Runs with r2SCAN in GPAW give the outward shift of the neighbours and maximum shift of a host atom of 15 silicon vacancies shown below.

```
crystal	crystal structure	defect	mean outward shift of neighbours (Å)	max. shift of a host atom (Å)
V3Si	Pm-3n	Si vacancy, cell of 31 atoms	0.04	0.05
Si5C3	P-43m	Si vacancy (next to 4 Si), cell of 31 atoms	-0.12	0.12
FePdSi4	R-3m	Si vacancy (7-fold site), cell of 23 atoms	0.01	0.14
SiC	P3m1	Si vacancy (site 1 of 5), cell of 39 atoms	0.26	0.32
Si	Cmcm	Si vacancy (site 1 of 3), cell of 35 atoms	-0.10	0.34
SiGe2	C2/m	Si vacancy (next to 4 Ge), cell of 23 atoms	-0.12	0.35
SiGe5	P-3m1	Si vacancy, cell of 35 atoms	-0.22	0.37
Si7C	P-43m	Si vacancy (next to 1 C), cell of 31 atoms	0.40	0.40
Si5Ge3	Cmm2	Si vacancy (site 3 of 3), cell of 31 atoms	-0.24	0.41
Si3Ge5	R3m	Si vacancy (site 3 of 3), cell of 31 atoms	-0.06	0.44
Si5GeSn2	P-42m	Si vacancy (next to 1 Ge, 1 Si and 2 Sn), cell of 31 atoms	-0.17	0.44
Si5Ge6Sn	Pm	Si vacancy (site 2 of 5), cell of 23 atoms	-0.12	0.45
SiO2	P4_12_12	Si vacancy, cell of 23 atoms	-0.24	0.57
SiGeSn	P3m1	Si vacancy (next to 3 Si and 1 Sn), cell of 23 atoms	-0.48	2.00
Si9Ge	Cm	Si vacancy (site 6 of 9), cell of 29 atoms	-0.58	2.10
```

The maximum shift of a host atom is largest for the Si vacancy in Si9Ge, at 2.10 Å, and smallest for the Si vacancy in V3Si, at 0.05 Å. Crystals with a larger maximum shift of a host atom tend to have a smaller outward shift of the neighbours. Exceptions exist, among them the Si vacancy in Si7C and the Si vacancy in Si5C3. The maximum shift of a host atom of the Si vacancy in Si7C is larger (0.40 Å versus 0.12 Å), while its outward shift of the neighbours is larger (0.40 Å versus -0.12 Å). Crystals that contain germanium (8 in the table) average 0.82 Å in maximum shift of a host atom, against 0.28 Å for the others.